# Crystals of space group R-3, computed density, transverse speed of sound and Poisson's ratio

Below are 8 crystals of space group R-3. For each, density, transverse speed of sound and Poisson's ratio were calculated with PET-OMat-S, using UPET 0.3.1.

| crystal | density (g/cm³) | transverse speed of sound (km/s) | Poisson's ratio |
|---|---|---|---|
| Si | 2.556 | 4.6 | 0.21 |
| CdCo2Sb2P6O24 | 3.809 | 3.4 | 0.25 |
| ScInB2O6 | 4.350 | 4.1 | 0.29 |
| CdCoC2O6 | 4.478 | 3.1 | 0.32 |
| MgNi4S6 | 4.602 | 2.5 | 0.37 |
| VCr3Te6 | 6.501 | 2.2 | 0.21 |
| NiPt3As8 | 9.559 | 2.7 | 0.28 |
| TaW6 | 18.564 | 2.6 | 0.31 |

Si has the highest transverse speed of sound in the table, 4.6 km/s. The lowest transverse speed of sound belongs to VCr3Te6, with 2.2 km/s. Where the transverse speed of sound is higher, the density is mostly lower. NiPt3As8 does not follow this. Its transverse speed of sound is higher than that of MgNi4S6, 2.7 km/s against 2.5 km/s. Yet its density is higher: 9.559 g/cm³ against 4.602 g/cm³.